This table contains 12 films with (010) faces together with their surface energy, minimum direct gap and electron affinity. None of the values were taken from elsewhere, since I calculated all of them with LDA in Quantum ESPRESSO.

\begin{tabular}{lrrrrr}
\hline
crystal & crystal structure & film & surface energy (J/m²) & minimum direct gap (eV) & electron affinity (eV) \\
\hline
KNO3(010) & Pnma & 5.3 Å & 0.3 & 3.37 & 2.88 \\
ZrTiO4(010) & Pc & 4.9 Å & 1.1 & 3.33 & 4.67 \\
SiGeN2O(010) & Cc & 8.4 Å & 2.1 & 2.35 & 4.52 \\
Ga3AlN4(010) & Cm & 6.3 Å & 2.2 & 2.16 & 3.97 \\
ZrO2(010) & P2\_1/c & 7.8 Å & 2.8 & 2.10 & 1.78 \\
La2S3(010) & Pnma & 8.2 Å & 1.1 & 1.61 & 3.55 \\
Li2TaNbN4(010) & C2/m & 6.1 Å & 2.0 & 1.49 & 3.25 \\
GaB2AsN2(010) & Cm & 7.5 Å & 0.6 & 1.32 & 4.29 \\
CdSb(010) & Pbca & 4.1 Å & 0.4 & 1.18 & 3.83 \\
TiSiO4(010) & Cmmm & 15.6 Å & 1.4 & 0.84 & 6.96 \\
BaZn2As2(010) & Pnma & 6.3 Å & 0.8 & 0.63 & 3.74 \\
AlInCu2O4(010) & C2/m & 7.5 Å & 1.1 & 0.32 & 4.52 \\
\hline
\end{tabular}

The surface energy ranges from 0.3 J/m² for KNO3(010) to 2.8 J/m² for ZrO2(010). For these crystals, knowing the surface energy does not tell me much about the minimum direct gap.